Comparing crystals that contain iron by mean nearest-neighbour distance and density

The following table holds results for 12 crystals that contain iron, namely their mean nearest-neighbour distance and density. These were computed with PET-OMat-S in UPET 0.3.1. The mean atomic mass follows from the formula of each crystal, so it is known before any calculation is run.

| crystal | structure | mean nearest-neighbour distance (Å) | mean atomic mass (u) | density (g/cm³) |
|---|---|---|---|---|
| La2Al3Fe | R-3m | 2.96 | 69.10 | 5.4 |
| Fe2PdIr | P4/mmm | 2.65 | 102.58 | 12.6 |
| LaFeGe3 | I4mm | 2.48 | 82.53 | 7.2 |
| Fe5Ni2 | C2/m | 2.47 | 56.66 | 8.2 |
| Fe3Co | Fm-3m | 2.46 | 56.62 | 8.2 |
| Mn2FeCo2Ni2Cu | P4mm | 2.46 | 58.06 | 8.3 |
| Mn3Fe2RuAs3 | Amm2 | 2.43 | 66.93 | 8.2 |
| NbFeB | Fmmm | 2.30 | 53.19 | 7.7 |
| YFe2B2 | I4/mmm | 2.19 | 44.44 | 6.0 |
| SrFeO3 | cubic perovskite | 2.11 | 38.29 | 5.3 |
| Mn6FeIrN2 | Fm-3m | 2.06 | 60.57 | 9.2 |
| Fe2NCl | P3m1 | 1.98 | 40.29 | 5.0 |

The mean atomic mass mostly follows the mean nearest-neighbour distance, so that a larger mean nearest-neighbour distance tends to come with a higher mean atomic mass. This does not hold for Fe5Ni2 and Mn3Fe2RuAs3. Although Fe5Ni2 has the larger mean nearest-neighbour distance of the two (2.47 Å against 2.43 Å), its mean atomic mass is lower, at 56.66 u against 66.93 u. Of the crystals in the table, La2Al3Fe has the largest mean nearest-neighbour distance, at 2.96 Å, and Fe2NCl has the smallest, at 1.98 Å.